### Calculated work function and density of states near the Fermi level of films with (001) faces

Calculations with optB86b-vdW in VASP 6.6.1 give the work function and density of states near the Fermi level of the 7 films with (001) faces listed below. The structures used here come from an earlier relaxation with PBE.

| crystal | crystal structure | film | work function (eV) | DOS within 0.2 eV of the Fermi level (states/eV per atom) |
|---|---|---|---|---|
| TaW2(001) | Fmmm | 6.8 Å | 5.064 | 0.94 |
| Ta4C5(001) | I4/m | 8.8 Å | 4.749 | 0.41 |
| Nb(001) | bcc | 21.5 Å | 3.808 | 1.35 |
| Ta(001) | – | 10 Å, Ta at the surface | 4.027 | 0.85 |
| NiSi(001) | P2_13 | 4.5 Å | 4.891 | 0.42 |
| PdSe2(001) | Pa-3 | 6.2 Å | 5.280 | 0.25 |
| TiPd(001) | Pmma | 9.8 Å | 4.112 | 1.23 |

Of all entries, Nb(001) shows the highest density of states near the Fermi level and PdSe2(001) the lowest density of states near the Fermi level. Crystals with a higher density of states near the Fermi level mostly have a smaller work function. Compare TaW2(001) with Ta4C5(001): a higher density of states near the Fermi level for TaW2(001) (0.94 states/eV per atom against 0.41 states/eV per atom) comes with a larger work function (5.064 eV against 4.749 eV).